Density of states near the Fermi level, net spin moment per atom and work function, calculated with PBEsol in VASP, for 12 films that contain manganese. Values are below.

```
crystal             crystal structure                     film  DOS within 0.2 eV of the Fermi level (states/eV per atom)  net moment per atom (μB)  work function (eV)
NaMnP(100)                     P4/nmm                    9.3 Å                                                      0.528                     0.615               3.234
BaMn2P2(101)                        –    7 Å, P at the surface                                                      0.788                     0.841               3.949
MnPdTe2(11-20)                  P-3m1                    8.3 Å                                                      0.491                     0.865               4.670
Mn2CrFeAs4(010)                     –  12 Å, Fe at the surface                                                      0.716                     0.872               3.953
MnNi2Ge(110)                  Heusler                    8.1 Å                                                      0.632                     1.041               4.645
MnCoSn2(110)                  Heusler                    6.7 Å                                                      0.709                     1.044               4.310
MnPt3(111)                 Cu3Au type                    6.7 Å                                                      1.113                     1.115               5.389
Mn5Al3Co10Si2(110)                  –  10 Å, Si at the surface                                                      0.682                     1.117               4.795
Mn2Ni3Pd3(111)                      –   8 Å, Pd at the surface                                                      1.122                     1.147               5.202
MnCoSn(11-20)                P6_3/mmc                    6.4 Å                                                      0.959                     1.333               4.578
MnFe2Pt3(110)                       –  11 Å, Mn at the surface                                                      0.818                     1.783               4.794
MnFeNiPt(11-20)                   R3m                    8.0 Å                                                      1.111                     1.784               4.495
```

MnFeNiPt(11-20) has the largest net spin moment per atom in the table, 1.784 μB. NaMnP(100) has the smallest, 0.615 μB. Most crystals here follow one pattern. The higher the density of states near the Fermi level, the larger the net spin moment per atom. A few break it.

Not all pairs follow. For BaMn2P2(101), density of states near the Fermi level is 0.788 states/eV per atom and net spin moment per atom is 0.841 μB. For MnNi2Ge(110), density of states near the Fermi level is 0.632 states/eV per atom and net spin moment per atom is 1.041 μB. So the higher density of states near the Fermi level comes with the smaller net spin moment per atom here. Similar density of states near the Fermi level, different net spin moment per atom: MnPt3(111) (1.113 states/eV per atom, 1.115 μB) and MnFeNiPt(11-20) (1.111 states/eV per atom, 1.784 μB). Split the table. The 3 crystals that contain platinum have a mean net spin moment per atom of 1.561 μB. The remaining ones have 0.986 μB.